Listed below are 13 point defects in crystals that contain palladium with their defect formation energy and maximum shift of a host atom. All values were calculated with PBEsol in the unnamed plane-wave code.

\begin{tabular}{lrrrr}
\hline
crystal & crystal structure & defect & defect formation energy (eV) & max. shift of a host atom (Å) \\
\hline
ThPd3 & P6\_3/mmc & H interstitial, cell of 33 atoms & 0.13 & 0.08 \\
Pd & fcc & C interstitial, cell of 28 atoms & 0.45 & 0.05 \\
CuPd2Sn & P4/mmm & Cu vacancy, cell of 31 atoms & 0.45 & 0.09 \\
PdSi & Pnma & Pd vacancy, cell of 31 atoms & 0.94 & 0.19 \\
Ga5Pd & I4/mcm & Pd-on-Ga antisite (9-fold site), cell of 48 atoms & 1.10 & 0.19 \\
PdSnS & Pca2\_1 & S-on-Pd antisite, cell of 24 atoms & 1.29 & 0.23 \\
PdPt2 & I4/mmm & Pd vacancy, cell of 26 atoms & 1.33 & 0.06 \\
Co2PdPtSi4 & Pm & Si-on-Pd antisite, cell of 32 atoms & 2.14 & 0.14 \\
NiPdGe & P4/nmm & Pd-on-Ge antisite, cell of 24 atoms & 2.42 & 0.26 \\
NiPdSi2 & Pmn2\_1 & Si-on-Pd antisite, cell of 32 atoms & 2.65 & 0.12 \\
AgPd2Sn & P4/mmm & He interstitial, cell of 33 atoms & 2.90 & 0.23 \\
MnPd5Si & P4/mmm & Mn-on-Si antisite, cell of 28 atoms & 3.42 & 0.05 \\
NbCuPd6 & P4/mmm & Nb vacancy, cell of 31 atoms & 3.77 & 0.02 \\
\hline
\end{tabular}

No clear relation between the maximum shift of a host atom and the defect formation energy can be seen in this table.

Only neutral defects were considered, and their energies were obtained for atoms exchanged with the pure elements.